Using Quantum ESPRESSO at the LDA level, the electron affinity, minimum direct gap and ionisation energy were obtained for 9 single layers. They are listed below. Structural relaxation had been carried out beforehand with r2SCAN.

| crystal | electron affinity (eV) | minimum direct gap (eV) | ionisation energy (eV) |
|---|---|---|---|
| ZrSn3S8 | 6.19 | 1.1 | 6.8 |
| Hf2Se3S | 5.24 | 0.7 | 5.9 |
| Sb2AsPSe8 | 4.99 | 0.6 | 5.5 |
| LaTe2I2 | 4.77 | 1.2 | 5.9 |
| B2SbN | 4.65 | 0.2 | 4.7 |
| Pt2SnTe6 | 4.62 | 0.6 | 4.9 |
| ZrTe2I2 | 4.58 | 1.0 | 5.6 |
| W2MoS6 | 4.41 | 1.6 | 6.1 |
| NbS2I2 | 4.27 | 1.5 | 5.7 |

At 1.6 eV, the minimum direct gap of W2MoS6 is the largest in the table. That of B2SbN, 0.2 eV, is the smallest. On the whole, the ionisation energy is higher where the minimum direct gap is larger. Compare NbS2I2 with ZrSn3S8: the minimum direct gap is 1.5 eV and 1.1 eV respectively, so NbS2I2 has the larger minimum direct gap, yet its ionisation energy is lower (5.7 eV against 6.8 eV).